# Table of densities for crystals of space group P3m1

Calculations with LDA, performed in CP2K 2026.2, provide the densities of 10 crystals of space group P3m1, which are shown in the table. The mean atomic mass needs no calculation, since it is determined by the formula of each crystal.

| crystal | mean atomic mass (u) | density (g/cm³) |
|---|---|---|
| BiSbTe2 | 146.48 | 7.58 |
| HgPbS2 | 117.98 | 6.88 |
| Cd2HgTe2Se | 126.60 | 6.64 |
| GaInBiP | 106.12 | 6.42 |
| LaYO3 | 55.16 | 6.38 |
| ZnGeN2 | 41.51 | 6.17 |
| Ge7C | 65.05 | 5.64 |
| Al2Ga4As3N3 | 49.97 | 5.20 |
| SiSeS | 46.37 | 4.06 |
| Si11Ge | 31.80 | 2.68 |

- In general, the mean atomic mass is higher where the density is higher, with some exceptions.
- The comparison of ZnGeN2 with Al2Ga4As3N3 runs against this pattern. Although ZnGeN2 has a higher density (6.17 g/cm³ versus 5.20 g/cm³), its mean atomic mass of 41.51 u is lower than that of Al2Ga4As3N3 (49.97 u).
- Although its atoms are heavier, Al2Ga4As3N3 is the less dense of the two because they take up more room, with a volume per atom of 15.959 Å³ compared with 11.169 Å³ for ZnGeN2.
- Of the crystals listed, 3 contain germanium. Their mean density is 4.83 g/cm³, while the mean for all others is 6.17 g/cm³.
- Among the crystals in the table, BiSbTe2 has the highest density, at 7.58 g/cm³, and Si11Ge the lowest, at 2.68 g/cm³.